Table of computed minimum direct gap and effective electron mass for crystals that contain sulfur

Below we give the minimum direct gap and effective electron mass for 12 crystals that contain sulfur, as calculated with r2SCAN in VASP 6.6.1. The geometries stem from an earlier relaxation at the rev-vdW-DF2 level. We derive the mean atomic mass from each formula, independently of the calculations.

```
crystal           mean atomic mass (u)  minimum direct gap (eV)  electron mass (mₑ)
WMoTe3S (P3m1)                   115.8                     0.44               0.785
Pb4TeSe2S (Pm)                   143.3                     0.61               0.371
HgSnS2 (R3m)                      95.9                     0.68               0.586
Ge4TeSeS2 (Pm)                    70.2                     0.90               0.309
PtSn2Se5S (Cm)                    95.5                     1.14               0.503
VReW2S8 (Imm2)                    71.8                     1.19               0.762
GeS (Pnma)                        52.3                     1.37               0.261
ZnSnS2 (R3m)                      62.1                     1.48               0.447
CdPbSeS (P6_3mc)                 107.7                     1.70               0.313
ZrHf2S6 (P-3m1)                   71.2                     1.82               0.667
BePbSeS (P6_3mc)                  81.8                     1.92               0.360
SiSn2S4 (P2_1/c)                  56.2                     2.18               0.773
```

The effective electron mass ranges from 0.261 mₑ for GeS to 0.785 mₑ for WMoTe3S. The effective electron mass and the mean atomic mass show no clear relation in this table. Ge4TeSeS2 and CdPbSeS show that a similar effective electron mass (0.309 mₑ, 0.313 mₑ) does not imply a similar mean atomic mass (70.2 u, 107.7 u). Averaged over the 5 crystals that contain selenium, the effective electron mass is 0.371 mₑ. The other crystals give a mean of 0.612 mₑ.